Calculations with PBE+D3(BJ) in GPAW gave the electron affinity, ionisation energy, energy above the bulk and minimum direct gap of 10 sheets that contain hydrogen, which are collected in the table.

```
crystal           form  electron affinity (eV)  ionisation energy (eV)  energy above the bulk (J/m²)  minimum direct gap (eV)
ZrV2H2O6      2 layers                    5.16                   7.830                         0.266                    2.792
MgAl2H8       2 layers                    3.18                   7.760                         0.385                    4.886
CaHBr         3 layers                    2.74                   6.834                         0.326                    4.118
ZrP2H2O6      2 layers                    2.22                   6.541                         0.302                    4.325
CaCdH4O4      2 layers                    1.80                   4.573                         0.499                    2.844
AlHO2     single layer                    1.41                   5.683                         1.073                    4.273
MgZnH4O4  single layer                    1.39                   3.890                         0.577                    2.553
NaBH4O4       2 layers                    1.16                   5.846                         0.577                    4.686
MgH2O2        2 layers                    1.07                   4.487                         0.615                    3.415
Mg2H2O3       2 layers                    1.01                   3.827                         0.566                    2.814
```

In general, the electron affinity is smaller where the energy above the bulk is higher. Compared with Mg2H2O3, AlHO2 has a higher energy above the bulk, 1.073 J/m² against 0.566 J/m². Its electron affinity, however, is larger: 1.41 eV against 1.01 eV.